Data on formation energy and lattice parameter a for crystals of space group R3m that contain nitrogen

The table below holds the formation energy and lattice parameter a of 17 crystals of space group R3m that contain nitrogen, obtained from rev-vdW-DF2 calculations performed in VASP.

| crystal | formation energy (eV/atom) | a (Å) |
|---|---|---|
| CaRuN2 | -0.151 | 3.3467 |
| NaBiHN | 0.147 | 3.5588 |
| AlBN2 | -1.103 | 2.8590 |
| AlCuBrN | -0.045 | 3.4863 |
| AlGaAsN | -0.144 | 3.0515 |
| ZnSnN2 | 0.030 | 3.4082 |
| AlAuIN | -0.319 | 3.1252 |
| CuBiHN | 0.678 | 3.2401 |
| NaAlBrN | -0.212 | 3.8944 |
| GaB3As2N2 | -0.129 | 3.1964 |
| AlInBrN | -0.180 | 3.5610 |
| AlGaPN | -0.455 | 3.5333 |
| Al2Ga3As2N3 | -0.216 | 3.0871 |
| AgPNCl | 0.248 | 2.9602 |
| BaRuN2 | 0.209 | 3.4441 |
| CrCuIN | 0.056 | 3.4261 |
| BN | -1.368 | 2.5106 |

NaAlBrN has the largest lattice parameter a in the table at 3.8944 Å, while BN has the smallest at 2.5106 Å. Knowing the lattice parameter a of a crystal in this table says little about its formation energy.